# Crystals of three elements: density of states near the Fermi level and formation energy

This page collects calculated density of states near the Fermi level and formation energy for 18 crystals of three elements. The calculations used PW91 as implemented in GPAW.

\begin{tabular}{lrrr}
\hline
crystal & structure & DOS within 0.2 eV of the Fermi level (states/eV per atom) & formation energy (eV/atom) \\
\hline
YScP2 & P4/mmm & 0.11 & -1.59 \\
HfTiC2 & P4/mmm & 0.15 & -0.89 \\
Zr3TaC4 & Pm-3m & 0.20 & -0.91 \\
ZrHfN2 & P-6m2 & 0.27 & -1.73 \\
HfTaC2 & P4/mmm & 0.27 & -0.85 \\
Li2AgSn & F-43m & 0.27 & -0.39 \\
GaAuTe2 & R3m & 0.28 & -0.21 \\
TaSiC2 & P3m1 & 0.29 & -0.03 \\
ZrTaC2 & P4/mmm & 0.29 & -0.83 \\
TiTaC2 & P4/mmm & 0.30 & -0.85 \\
TiNbC2 & P4/mmm & 0.33 & -0.81 \\
TiAl6W & P4/mmm & 0.35 & -0.28 \\
NbSiC2 & P3m1 & 0.38 & 0.00 \\
MnRh2Sn & Heusler & 0.50 & -0.39 \\
ZrTaSi2 & P4/mmm & 0.54 & -0.36 \\
HfAlC2 & P4/mmm & 0.61 & -0.10 \\
TaNbW2 & F-43m & 0.70 & -0.07 \\
TaNbCo6 & P-6m2 & 0.98 & -0.22 \\
\hline
\end{tabular}

The formation energy mostly follows the density of states near the Fermi level. A crystal whose density of states near the Fermi level is higher usually also has a higher formation energy. Compare ZrTaSi2 and TaSiC2: the density of states near the Fermi level of ZrTaSi2 is higher (0.54 states/eV per atom against 0.29 states/eV per atom), while its formation energy of −0.36 eV/atom is lower than the −0.03 eV/atom of TaSiC2. Replacing the element by the next one down its group lowers the density of states near the Fermi level every time: TiTaC2 0.30 states/eV per atom, ZrTaC2 0.29 states/eV per atom, HfTaC2 0.27 states/eV per atom.